This table holds 12 films with (001) faces that contain iron. For each one it gives the surface energy and mean nearest-neighbour distance, as calculated with MEAM in LAMMPS 22 Jul 2025.

| crystal | crystal structure | film | surface energy (J/m²) | mean nearest-neighbour distance (Å) |
|---|---|---|---|---|
| MnFe2Co2(001) | C2/m | 4.5 Å | 2.152 | 2.36 |
| Fe3Ni2(001) | Immm | 6.6 Å | 2.196 | 2.43 |
| FeCo(001) | Imma | 16.1 Å | 2.457 | 2.43 |
| FeCo4(001) | Immm | 12.6 Å | 2.058 | 2.44 |
| Fe2Co(001) | Fmmm | 18.1 Å | 2.405 | 2.44 |
| Fe2Co3(001) | I4/mmm | 21.3 Å | 2.744 | 2.45 |
| Fe4Co(001) | I4/mmm | 21.4 Å | 2.522 | 2.47 |
| FeNi2(001) | I4/mmm | 10.6 Å | 2.095 | 2.47 |
| Fe(001) | bcc | 18.4 Å | 2.508 | 2.48 |
| Fe2Co2Ni(001) | C2/m | 5.5 Å | 2.278 | 2.49 |
| Al3Fe4(001) | I4/mmm | 9.8 Å | 1.361 | 2.50 |
| Fe2Ni(001) | I4/mmm | 22.2 Å | 2.469 | 2.52 |

The surface energy ranges from 1.361 J/m² for Al3Fe4(001) to 2.744 J/m² for Fe2Co3(001). We see no clear link between the mean nearest-neighbour distance and the surface energy in these data.